# Calculated Young's modulus, density and lattice parameter a of crystals with the rock-salt structure

For 8 crystals with the rock-salt structure, the Young's modulus, density and lattice parameter a were calculated with rev-vdW-DF2, using VASP. The table collects the results.

| crystal | Young's modulus (GPa) | density (g/cm³) | a (Å) |
|---|---|---|---|
| PbS | 80 | 7.5 | 5.964 |
| SnS | 82 | 5.1 | 5.811 |
| CdSe | 77 | 6.9 | 5.703 |
| CuTe | 64 | 7.8 | 5.466 |
| GeS | 121 | 4.4 | 5.411 |
| InN | 248 | 8.3 | 4.683 |
| MgO | 303 | 3.6 | 4.222 |
| NiO | 142 | 6.9 | 4.152 |

MgO has the highest Young's modulus in the table, 303 GPa, and CuTe has the lowest, at 64 GPa. There is a tendency for the lattice parameter a to be smaller in crystals whose Young's modulus is higher. The tendency does not hold for PbS and CuTe. The Young's modulus of PbS is higher (80 GPa against 64 GPa), but its lattice parameter a is larger (5.964 Å against 5.466 Å). The Young's modulus drops step by step along GeS 121 GPa, SnS 82 GPa, PbS 80 GPa, where a single element moves down its group.